Calculations with LDA, run in CP2K, provide the surface energy and work function of the 17 films that contain zirconium below.

```
crystal,crystal structure,film,surface energy (J/m²),work function (eV)
ZrTiN(100),Pmn2_1,7.9 Å,2.718,3.29
Zr3Si2(100),P4/mbm,7.1 Å,2.591,3.88
ZrB12(001),Fm-3m,3.7 Å,4.105,6.21
ZrTiSi2Ge2(110),F222,4.3 Å,1.534,4.47
ZrH(101),P4_2/mmc,8.1 Å,1.830,4.38
ZrGe(100),Pnma,14.2 Å,2.404,3.08
ZrTe(010),Pnma,5.6 Å,1.200,4.09
ZrCuSiAs(100),P4/nmm,5.5 Å,2.056,4.85
ZrCo2Si2(100),I4/mmm,7.4 Å,3.055,4.79
ZrAlC2(110),P4/mmm,4.6 Å,1.350,4.44
ZrGeSb(101),P4/nmm,10.4 Å,1.432,4.84
ZrAl3(100),I4/mmm,7.9 Å,2.024,4.38
ZrNiSn(110),half-Heusler,10.7 Å,2.251,4.31
ZrN(10-10),NiAs type,5.5 Å,2.505,3.66
ZrAlMoN3(110),I4mm,4.3 Å,1.565,3.46
ZrTiMo2C4(010),C2/m,6.2 Å,3.378,4.17
ZrSiGe(110),F222,8.9 Å,2.174,4.16
```

The work function and the surface energy show no clear relation in this table. The 3 crystals that contain nitrogen have a mean work function of 3.47 eV, the others a mean of 4.43 eV.